### Work function and density of states near the Fermi level of films that contain tantalum

These 8 films that contain tantalum are listed with their work function and density of states near the Fermi level, which we calculated with PBE in CP2K 2026.2.

```json
[
  {"crystal": "Ta2Nb3(110)", "crystal structure": "–", "film": "12 Å, Ta at the surface", "work function (eV)": 4.94, "DOS within 0.2 eV of the Fermi level (states/eV per atom)": 1.58},
  {"crystal": "TaWO4(100)", "crystal structure": "Cmmm", "film": "7.0 Å", "work function (eV)": 4.74, "DOS within 0.2 eV of the Fermi level (states/eV per atom)": 0.69},
  {"crystal": "TaSiAs(100)", "crystal structure": "P4/nmm", "film": "8.8 Å", "work function (eV)": 4.62, "DOS within 0.2 eV of the Fermi level (states/eV per atom)": 0.49},
  {"crystal": "TaN(11-20)", "crystal structure": "WC type", "film": "8.8 Å", "work function (eV)": 4.51, "DOS within 0.2 eV of the Fermi level (states/eV per atom)": 0.51},
  {"crystal": "Ta6Ga7In2(100)", "crystal structure": "–", "film": "10 Å, In at the surface", "work function (eV)": 4.08, "DOS within 0.2 eV of the Fermi level (states/eV per atom)": 0.56},
  {"crystal": "Ta5WC6(010)", "crystal structure": "Cmmm", "film": "20.1 Å", "work function (eV)": 3.87, "DOS within 0.2 eV of the Fermi level (states/eV per atom)": 0.36},
  {"crystal": "TaMo(100)", "crystal structure": "Cmmm", "film": "4.9 Å", "work function (eV)": 3.79, "DOS within 0.2 eV of the Fermi level (states/eV per atom)": 1.54},
  {"crystal": "TaV(100)", "crystal structure": "Cmmm", "film": "8.0 Å", "work function (eV)": 3.64, "DOS within 0.2 eV of the Fermi level (states/eV per atom)": 1.13}
]
```

The work function spans from TaV(100), at 3.64 eV, to Ta2Nb3(110), at 4.94 eV. Sorting by work function does not put the density of states near the Fermi level in any recognisable order.